# Selected crystals that contain selenium and their calculated mean nearest-neighbour distance and maximum atomic spin moment

The following table presents the mean nearest-neighbour distance and maximum atomic spin moment of 8 crystals that contain selenium, as calculated with PBE using the unnamed code.

| crystal | structure | mean nearest-neighbour distance (Å) | max. spin moment of an atom (μB) |
|---|---|---|---|
| MgMnSe2 | Fd-3m | 2.723 | 4.3 |
| Ga4FeAgSe8 | C2 | 2.436 | 3.2 |
| DyTlTeSe | R3m | 3.080 | 4.7 |
| MgMnSe2 | R3m | 2.558 | 4.2 |
| GdTlTeSe | R3m | 3.097 | 6.9 |
| VSeO5 | Pnma | 1.686 | 0.8 |
| FeAuSeO | P4/nmm | 2.392 | 3.2 |
| MnHgSe2 | R3m | 2.583 | 4.2 |

The largest maximum atomic spin moment in the table belongs to GdTlTeSe, with 6.9 μB. The smallest maximum atomic spin moment is that of VSeO5, with 0.8 μB. The mean nearest-neighbour distance and the maximum atomic spin moment vary largely in the same direction: a larger mean nearest-neighbour distance usually coincides with a larger maximum atomic spin moment.